This entry lists 7 crystals that contain sodium together with their volume per atom, minimum optical phonon frequency and maximum zone-centre phonon frequency without LO shift, which I obtained from SevenNet-l3i5 calculations in SevenNet. The column with mean atomic mass is taken from the formula, not from any calculation.

| crystal | volume per atom (Å³) | min. optical phonon at Γ (cm⁻¹) | mean atomic mass (u) | max. phonon at Γ, no LO shift (cm⁻¹) |
|---|---|---|---|---|
| Na2WO4 (spinel) | 14.257 | 81.79 | 42.0 | 874 |
| Na2Sn2O5 (P4/mmm) | 14.203 | 16.95 | 40.4 | 721 |
| Na2PbO2 (C2/c) | 20.605 | -97.92 | 57.0 | 490 |
| Cs2NaBiF6 (Fm-3m) | 20.232 | 38.09 | 61.2 | 431 |
| Na3AsS4 (P-43m) | 41.845 | 41.58 | 34.0 | 385 |
| Na2OsS4 (P-62m) | 20.576 | -33.54 | 52.1 | 360 |
| Na3CaYSe4 (P-43m) | 31.465 | 38.96 | 57.1 | 241 |

Na3AsS4 has the largest volume per atom in the table, 41.845 Å³, and Na2Sn2O5 the smallest, 14.203 Å³. As a rule, a larger volume per atom goes with a lower maximum zone-centre phonon frequency without LO shift in this table. An exception I find is Na2WO4, whose volume per atom (14.257 Å³) is larger than that of Na2Sn2O5 (14.203 Å³) while its maximum zone-centre phonon frequency without LO shift (874 cm⁻¹) is higher than that of Na2Sn2O5 (721 cm⁻¹). Averaged over the 3 crystals that contain oxygen, the volume per atom is 16.355 Å³. For the rest it is 28.529 Å³. A negative value in this table of phonon frequencies stands for an imaginary frequency. I take that to mean the structure is not stable in this form.